The data set covers 9 crystals that contain iron. For each of them the density of states near the Fermi level, degree of spin polarisation near the Fermi level and maximum atomic spin moment were calculated in GPAW 26.7.0 with r2SCAN, and the results are listed in the table. The crystal structures used here had already been relaxed with rev-vdW-DF2 before these calculations were run.

```
crystal,structure,DOS within 0.2 eV of the Fermi level (states/eV per atom),degree of spin polarisation (%),max. spin moment of an atom (μB)
FeCl2,R-3m,0.712,100,3.52
FeCl2,CdI2 type,0.669,100,3.52
FeBr2,CdI2 type,0.778,100,3.49
FeNiSe2,P-4m2,0.833,4,2.95
InFeTeSe,P3m1,0.429,51,2.85
NbFeTe2Se2,P2/m,0.606,5,2.55
MnFeSe2,P-4m2,0.421,13,2.54
NbFeSe4,P-6m2,0.503,22,2.42
NbFeSe2S2,P2/m,0.352,63,1.13
```

The 3 crystals that contain niobium have a mean maximum atomic spin moment of 2.03 μB, compared with 3.15 μB for the rest. The densities of states near the Fermi level and maximum atomic spin moments in the table broadly rise together, so that a crystal with a higher density of states near the Fermi level usually also has a larger maximum atomic spin moment. One departure from this trend is FeNiSe2: its density of states near the Fermi level of 0.833 states/eV per atom is higher than that of FeCl2 (CdI2 type) (0.669 states/eV per atom), yet its maximum atomic spin moment, 2.95 μB, is smaller than the 3.52 μB of FeCl2 (CdI2 type). Calculations of this kind do not show whether all of these crystals can actually be made, and some of them exist only on paper.